CP2K calculations at the LDA level provide the maximum zone-centre phonon frequency without LO shift and density of states near the Fermi level listed here for 11 crystals of four elements.

| crystal | structure | max. phonon at Γ, no LO shift (cm⁻¹) | DOS within 0.2 eV of the Fermi level (states/eV per atom) |
|---|---|---|---|
| K4CrCuS4 | I222 | 357.7 | 0.477 |
| AlBPN | P-6m2 | 1048.4 | 0.462 |
| GaBSbAs | R3m | 619.3 | 0.362 |
| HgGeTeSe | P4/mmm | 141.4 | 0.323 |
| AlSbPN | P3m1 | 610.5 | 0.277 |
| GaBPN | P-6m2 | 987.5 | 0.212 |
| AlInSbN | R3m | 673.2 | 0.206 |
| GaInSbN | P3m1 | 547.5 | 0.202 |
| GaInSbP | P3m1 | 337.9 | 0.166 |
| AlBPN | P3m1 | 868.0 | 0.137 |
| Ga3BiSbP | P3m1 | 339.2 | 0.090 |

There is no clear link between maximum zone-centre phonon frequency without LO shift and density of states near the Fermi level among these crystals. With 0.477 states/eV per atom, K4CrCuS4 has the highest density of states near the Fermi level listed, while Ga3BiSbP has the lowest at 0.090 states/eV per atom.

Some of these crystals exist only on paper, and calculations like these cannot show whether all of them can be made.